A table of gap between filled and empty levels and defect formation energy for argon interstitials

The table we put together listed the gap between filled and empty levels and defect formation energy of 7 argon interstitials, all calculated with PBEsol in GPAW 26.7.0.

<table>
<tr><th>crystal</th><th>crystal structure</th><th>defect</th><th>gap between filled and empty levels (eV)</th><th>defect formation energy (eV)</th></tr>
<tr><td>InAs</td><td>wurtzite</td><td>Ar interstitial, cell of 37 atoms</td><td>0.00</td><td>2.17</td></tr>
<tr><td>HgS</td><td>wurtzite</td><td>Ar interstitial, cell of 37 atoms</td><td>0.00</td><td>2.18</td></tr>
<tr><td>La3AgSiS7</td><td>P6_3</td><td>Ar interstitial, cell of 25 atoms</td><td>1.80</td><td>2.96</td></tr>
<tr><td>AlIn4As4P</td><td>Cm</td><td>Ar interstitial, cell of 31 atoms</td><td>0.18</td><td>3.11</td></tr>
<tr><td>AlIn2P3</td><td>P3m1</td><td>Ar interstitial, cell of 25 atoms</td><td>0.11</td><td>4.08</td></tr>
<tr><td>AlInP2</td><td>P-4m2</td><td>Ar interstitial, cell of 33 atoms</td><td>1.51</td><td>4.48</td></tr>
<tr><td>LaNbO4</td><td>I4_1/a</td><td>Ar interstitial, cell of 25 atoms</td><td>3.33</td><td>4.69</td></tr>
</table>

We saw defect formation energy follow gap between filled and empty levels in the main, so that a larger gap between filled and empty levels usually went with a higher defect formation energy. Take the Ar interstitial in La3AgSiS7 and the Ar interstitial in AlIn2P3. The Ar interstitial in La3AgSiS7 had a larger gap between filled and empty levels (1.80 eV vs. 0.11 eV) but a lower defect formation energy (2.96 eV vs. 4.08 eV), which went against the trend. The 3 crystals that contain phosphorus had a mean defect formation energy of 3.89 eV, compared with 3.00 eV for the others. Looking down the defect formation energy column, the Ar interstitial in LaNbO4 came out on top with 4.69 eV, while the Ar interstitial in InAs was at the other end with 2.17 eV. All defects were taken as neutral, with energies referred to atoms exchanged with the pure elements.